**Films that contain indium compared by mean nearest-neighbour distance and surface energy**

Below are 7 films that contain indium with their mean nearest-neighbour distance and surface energy. The values come from PET-MAD-S 1.6 calculations in UPET 0.3.1.

| crystal | crystal structure | film | mean nearest-neighbour distance (Å) | surface energy (J/m²) |
|---|---|---|---|---|
| ScZnInO4(11-20) | R3m | 3.4 Å | 1.957 | 1.02 |
| InN(10-10) | wurtzite | 9.3 Å | 2.092 | 1.39 |
| Sc2InN3(100) | C2/m | 9.5 Å | 2.169 | 2.43 |
| GaInSbAs(11-20) | P3m1 | 8.6 Å | 2.561 | 0.34 |
| Ga2InSb3(11-20) | P3m1 | 4.4 Å | 2.649 | 0.43 |
| GaIn4Sb5(010) | Cm | 7.0 Å | 2.754 | 0.50 |
| InTl(10-10) | R-3m | 6.0 Å | 3.138 | 0.33 |

The extremes of surface energy are Sc2InN3(100) with 2.43 J/m² and InTl(10-10) with 0.33 J/m². There is a general tendency for the surface energy to decrease as the mean nearest-neighbour distance increases. Compare Sc2InN3(100) with ScZnInO4(11-20): the mean nearest-neighbour distance is 2.169 Å and 1.957 Å respectively, so Sc2InN3(100) has the larger mean nearest-neighbour distance, yet its surface energy is higher (2.43 J/m² against 1.02 J/m²).